Listed below are 10 crystals of space group P3m1 that contain sulfur. For each, the Young's modulus, volume per atom, elastic constant C44 and longitudinal speed of sound were calculated with PET-OMat-S, using UPET.

```
crystal      Young's modulus (GPa)  volume per atom (Å³)  C44 (GPa)  longitudinal speed of sound (km/s)
Cd2SeS                       43.48                27.997         14                                3.75
Mg6TeSe4S                    40.88                27.444         13                                4.50
Mn2Cd4Se3S3                  41.55                26.580         13                                3.87
MgCdSeS                      44.77                26.496         15                                4.24
MgCdHgS3                     46.37                25.361         15                                4.00
CdSnPbS3                     54.53                24.228         24                                3.72
MgCd2CuS4                    42.72                23.233         13                                4.42
Mg2ZnCdS4                    55.21                23.123         18                                5.15
Zn4TeS3                      73.13                22.394         25                                4.62
Zn3SeS2                      81.18                21.310         27                                4.90
```

- As a rule, a higher Young's modulus comes with a higher elastic constant C44. The trend is clear but not strict.
- Against the trend, the elastic constant C44 of Mg2ZnCdS4 is lower than that of CdSnPbS3, at 18 GPa against 24 GPa. This holds although the Young's modulus of Mg2ZnCdS4 is higher, at 55.21 GPa against 54.53 GPa.
- Among these crystals, the Young's modulus is highest for Zn3SeS2 (81.18 GPa). It is lowest for Mg6TeSe4S (40.88 GPa).
- The Young's modulus is almost equal for CdSnPbS3 (54.53 GPa) and Mg2ZnCdS4 (55.21 GPa). The elastic constant C44 is 24 GPa for CdSnPbS3 and 18 GPa for Mg2ZnCdS4.

Calculations of this kind do not show whether all of these crystals can be made. Some of them exist only on paper.